Here we turn to 6 crystals of space group Fmm2. Their lattice parameter b, band gap and formation energy, as calculated with rVV10 in VASP, are listed in the table that follows.

| crystal | b (Å) | band gap (eV) | formation energy (eV/atom) |
|---|---|---|---|
| MnCrAl2Cl4O4 | 7.443 | 0.21 | −2.0913 |
| BN | 6.597 | 3.40 | −1.3437 |
| AlB2N3 | 8.179 | 2.96 | −1.1315 |
| MnCoNi2B2 | 7.275 | 0.00 | −0.2119 |
| FeCoNi2B2 | 7.170 | 0.00 | −0.1938 |
| CoNi2PtB2 | 7.268 | 0.00 | −0.1127 |

Of the crystals in the table, CoNi2PtB2 has the highest formation energy, −0.1127 eV/atom, and MnCrAl2Cl4O4 the lowest, −2.0913 eV/atom. The table suggests that the band gap generally runs against the formation energy: crystals whose formation energy is higher mostly have a band gap that is smaller. Looking closely, BN and MnCrAl2Cl4O4 do not fit the pattern. The formation energy is −1.3437 eV/atom for BN and −2.0913 eV/atom for MnCrAl2Cl4O4, while the band gap is 3.40 eV for BN and 0.21 eV for MnCrAl2Cl4O4, so the band gap of BN is larger. The 3 crystals that contain nickel have a mean formation energy of −0.1728 eV/atom, while the remaining ones average −1.5222 eV/atom.